# Effective electron mass and energy above the bulk for a set of sheets that contain oxygen

Calculations with rev-vdW-DF2 in Quantum ESPRESSO give the effective electron mass and energy above the bulk of the 16 sheets that contain oxygen listed here.

| crystal | form | electron mass (mₑ) | energy above the bulk (J/m²) |
|---|---|---|---|
| LiSbO2 | single layer | 0.34 | 0.188 |
| MoBr2O2 | 2 layers | 0.66 | 0.202 |
| TiGeO3 | 2 layers | 2.27 | 0.212 |
| GeSiO3 | single layer | 1.25 | 0.238 |
| BiIO | single layer | 0.18 | 0.274 |
| MgSi2GeO6 | single layer | 1.12 | 0.303 |
| WMoO6 | single layer | 0.50 | 0.304 |
| V2Sn3O8 | single layer | 1.40 | 0.319 |
| Tl4O3 | single layer | 0.29 | 0.320 |
| SnPb3O4 | single layer | 0.47 | 0.334 |
| MgSnO2 | 3 layers | 0.53 | 0.419 |
| ZnPtO2 | single layer | 0.17 | 0.498 |
| CdH2O2 | 4 layers | 0.29 | 0.503 |
| Hg2MoO4 | 2 layers | 0.47 | 0.545 |
| As3H5O10 | single layer | 0.71 | 0.551 |
| PbC2O4 | 2 layers | 4.37 | 0.561 |

No consistent pattern links the effective electron mass to the energy above the bulk in these data. Among these crystals, the effective electron mass is largest for PbC2O4 and smallest for ZnPtO2, at 4.37 mₑ and 0.17 mₑ respectively.